Comparing elastic constant C11 and band gap among crystals of three elements

Below, 6 crystals of three elements are compared by their elastic constant C11 and band gap, each calculated with SOGGA as implemented in VASP.

```
crystal           C11 (GPa)  band gap (eV)
Ti2Co3Ir3 (R-3m)        546            0.0
LaScO3 (P-6m2)          158            1.4
LaLuO3 (P-6m2)          144            1.7
GaAgSe2 (I-42d)          81            0.3
InAgSe2 (I-42d)          67            0.0
NaGaSe2 (I-42d)          67            1.7
```

Splitting the table helps here: the 3 crystals that contain selenium average 72 GPa in elastic constant C11, the remaining ones 283 GPa. The band gap does not follow the elastic constant C11 in any clear way across this set.